## Table of maximum atomic spin moment and density of states near the Fermi level for crystals with the cubic Laves structure

The table lists the maximum atomic spin moment and density of states near the Fermi level of 6 crystals with the cubic Laves structure, which we calculate with r2SCAN in VASP 6.6.1. We add the mean atomic mass from the formula. It is not a result of the calculations.

```
crystal  mean atomic mass (u)  max. spin moment of an atom (μB)  DOS within 0.2 eV of the Fermi level (states/eV per atom)
Fe2Ni                      57                             2.728                                                      0.597
YFe2                       67                             2.505                                                      1.052
ZrMn2                      67                             1.945                                                      1.085
YCo2                       69                             1.397                                                      0.964
HfFe2                      97                             2.379                                                      0.478
TiTa2                     137                             0.793                                                      1.311
```

As a tendency, the table pairs a higher mean atomic mass with a smaller maximum atomic spin moment. HfFe2 and ZrMn2 go against this tendency: HfFe2 has the higher mean atomic mass (97 u against 67 u), yet its maximum atomic spin moment is larger, 2.379 μB against 1.945 μB. Of all entries, Fe2Ni shows the largest maximum atomic spin moment (2.728 μB) and TiTa2 the smallest maximum atomic spin moment (0.793 μB).